Density and lattice parameter a of crystals of space group Pmmn that contain tantalum from calculation

Calculations with PBE in GPAW supplied the density and lattice parameter a shown here for 7 crystals of space group Pmmn that contain tantalum. Mean atomic mass is not a calculated result but follows from the chemical formula.

```
crystal,mean atomic mass (u),density (g/cm³),a (Å)
Ta2O5,63.1,7.4,3.88
TaMn,117.9,12.5,2.71
ScTa,113.0,9.1,3.02
TiTa,114.4,10.6,2.78
TaNi3,89.3,12.0,4.25
TiTaSiGe,82.4,8.6,3.62
TaNbN2,75.5,11.6,3.09
```

Among all entries, TaNi3 shows the largest lattice parameter a (4.25 Å) and TaMn the smallest (2.71 Å). Lattice parameter a and mean atomic mass tend to move in opposite directions here: where the lattice parameter a is larger, the mean atomic mass is usually lower. Consider TaNi3 and TaNbN2. Although the lattice parameter a of TaNi3 is larger (4.25 Å against 3.09 Å), its mean atomic mass is higher: 89.3 u against 75.5 u.